The values of mean nearest-neighbour distance and surface energy below were calculated, not measured. They cover 12 films with (11-20) faces and were obtained with SevenNet-l3i5 in SevenNet.

| crystal | crystal structure | film | mean nearest-neighbour distance (Å) | surface energy (J/m²) |
|---|---|---|---|---|
| MnZnTeO(11-20) | P3m1 | 5.9 Å | 2.1250 | 0.12 |
| GaInSbN(11-20) | R3m | 5.8 Å | 2.1450 | 0.36 |
| Li4CuAgSb2(11-20) | R3m | 6.9 Å | 2.6573 | 0.38 |
| PbAs2O6(11-20) | P-31m | 5.0 Å | 1.8254 | 0.42 |
| Ga2InAs3(11-20) | P3m1 | 8.3 Å | 2.4939 | 0.46 |
| Li2HfF6(11-20) | P-31m | 5.0 Å | 1.9425 | 0.47 |
| Li4Mg2GaAu(11-20) | R3m | 6.9 Å | 2.7217 | 0.51 |
| AlInO3(11-20) | R3c | 5.2 Å | 1.9339 | 1.09 |
| ZnSiN2(11-20) | R3m | 6.1 Å | 1.7620 | 1.11 |
| InAlN2(11-20) | P3m1 | 5.0 Å | 1.9186 | 1.36 |
| Mn2CoIrGe2(11-20) | P-6m2 | 8.3 Å | 2.4533 | 1.47 |
| Ta2BP(11-20) | R-3m | 5.0 Å | 2.2849 | 2.16 |

The surface energy ranges from 0.12 J/m² for MnZnTeO(11-20) to 2.16 J/m² for Ta2BP(11-20). No clear pattern links the mean nearest-neighbour distance to the surface energy in this set. A similar mean nearest-neighbour distance does not mean a similar surface energy. Li2HfF6(11-20) and InAlN2(11-20) have 1.9425 Å and 1.9186 Å, but 0.47 J/m² and 1.36 J/m².